Crystals of four elements: volume per atom, effective electron mass and minimum direct gap

The table lists the volume per atom, effective electron mass and minimum direct gap of 11 crystals of four elements. All values were calculated with PBEsol in VASP.

| crystal | volume per atom (Å³) | electron mass (mₑ) | minimum direct gap (eV) |
|---|---|---|---|
| Mg2GeSnO4 (Cm) | 12.770 | 1.85 | 2.155 |
| Al2InB5N8 (I-4m2) | 8.118 | 0.48 | 2.988 |
| Y2Ni2SiTe (R3m) | 19.299 | 0.47 | 0.732 |
| Rb2AgAsO4 (P2_1/m) | 17.559 | 0.39 | 1.430 |
| KScAg4O4 (I-4m2) | 15.169 | 0.29 | 1.125 |
| ScInCu2S4 (P222_1) | 20.534 | 0.27 | 0.922 |
| NaAg2PS4 (I-42m) | 21.652 | 0.24 | 1.959 |
| CaZn3SeS3 (P3m1) | 22.444 | 0.17 | 1.667 |
| MgZn4Cd3O8 (P3m1) | 13.402 | 0.09 | 0.320 |
| Mg2Cd4HgSe7 (R3m) | 27.750 | 0.05 | 0.309 |
| AlIn2As2P (P3m1) | 25.432 | 0.04 | 0.472 |

The volume per atom of Mg2Cd4HgSe7 is the largest in this set, at 27.750 Å³. At the other end, Al2InB5N8 has a volume per atom of 8.118 Å³. The volume per atom generally decreases with increasing effective electron mass. This holds for most, though not necessarily all, of the crystals. Y2Ni2SiTe and MgZn4Cd3O8 run against this trend. Y2Ni2SiTe has the larger effective electron mass (0.47 mₑ against 0.09 mₑ). Yet its volume per atom is larger, at 19.299 Å³ against 13.402 Å³.